For 9 crystals that contain fluorine we have calculated the effective electron mass and mean nearest-neighbour distance with r2SCAN+D3(BJ), using the unnamed plane-wave code, and the results are collected in the following table.

| crystal | structure | electron mass (mₑ) | mean nearest-neighbour distance (Å) |
|---|---|---|---|
| BaYSe2F | P4/mmm | 0.34 | 2.69 |
| PbF4 | C2/c | 0.48 | 2.13 |
| KMgF3 | cubic perovskite | 0.52 | 2.15 |
| InAuF4 | Cmmm | 0.55 | 2.13 |
| PbF4 | I4/mmm | 0.67 | 2.04 |
| GeF4 | C2/c | 0.71 | 1.69 |
| SnH22C16Br6N2F2 | P-1 | 2.57 | 1.33 |
| ZnH10C10N2F4 | P2_1/c | 2.58 | 1.23 |
| H3C8NOF2 | P2_1/c | 4.09 | 1.22 |

Crystals with a larger effective electron mass tend to have a smaller mean nearest-neighbour distance, though the rule is not without exceptions. One departure from the rule is found in KMgF3, whose effective electron mass of 0.52 mₑ is larger than the 0.48 mₑ of PbF4 (C2/c), while its mean nearest-neighbour distance of 2.15 Å is larger than the 2.13 Å of PbF4 (C2/c). Of all the crystals in the table, BaYSe2F has the largest mean nearest-neighbour distance, 2.69 Å, and H3C8NOF2 the smallest, 1.22 Å.